Films with (0001) faces: calculated surface energy and mean nearest-neighbour distance

The table lists 6 films with (0001) faces with their surface energy and mean nearest-neighbour distance, calculated with CHGNet 0.3.0 in the chgnet package.

| crystal | crystal structure | film | surface energy (J/m²) | mean nearest-neighbour distance (Å) |
|---|---|---|---|---|
| Ni(0001) | hcp | 16.1 Å | 1.71 | 2.47 |
| VSi2(0001) | P6_422 | 12.6 Å | 0.83 | 2.48 |
| Ir(0001) | hcp | 11.1 Å | 1.70 | 2.68 |
| Si3N4(0001) | P6_3/m | 5.8 Å | 2.21 | 1.68 |
| Al(0001) | P6_3/mmc | 4.6 Å | 0.43 | 2.84 |
| Cu(0001) | P6_3/mmc | 4.1 Å | 0.90 | 2.52 |

- Of all entries, Si3N4(0001) has the highest surface energy (2.21 J/m²) and Al(0001) has the lowest (0.43 J/m²).
- Comparing any two crystals, the one with the higher surface energy usually has the smaller mean nearest-neighbour distance.
- For Ir(0001) and VSi2(0001), the surface energy is 1.70 J/m² and 0.83 J/m², and the mean nearest-neighbour distance is 2.68 Å and 2.48 Å. Here the crystal with the higher surface energy has the larger mean nearest-neighbour distance, against the tendency.